The values below are calculated with HSEsol in VASP 6.6.1 and cover the ionisation energy, electron affinity and band gap of 10 sheets that contain sulfur. A relaxation with LDA provides the crystal structures used here.

| crystal | ionisation energy (eV) | electron affinity (eV) | band gap (eV) |
|---|---|---|---|
| SbSBr | 6.28 | 5.35 | 0.9 |
| GeS | 5.23 | 4.26 | 1.0 |
| HfSnS4 | 7.14 | 6.10 | 1.0 |
| Sn2SeS | 4.61 | 3.11 | 1.5 |
| Ge2SeS | 4.60 | 3.09 | 1.5 |
| Pb2SeS | 4.67 | 2.85 | 1.8 |
| BiSBr | 7.11 | 4.98 | 2.1 |
| WMoSe3S | 5.78 | 3.53 | 2.2 |
| NbReW2S8 | 6.38 | 4.03 | 2.3 |
| WMoS4 | 6.24 | 3.84 | 2.4 |

The ionisation energy and the electron affinity follow a common tendency, with a higher ionisation energy generally going with a larger electron affinity. WMoS4 departs from this trend: its ionisation energy is higher than that of GeS (6.24 eV against 5.23 eV), yet its electron affinity is smaller (3.84 eV against 4.26 eV). SbSBr and WMoS4 have nearly the same ionisation energy (6.28 eV and 6.24 eV), but their electron affinity differs clearly (5.35 eV against 3.84 eV). Crystals that contain selenium, 4 in number, reach a mean electron affinity of 3.15 eV, while the others reach 4.76 eV.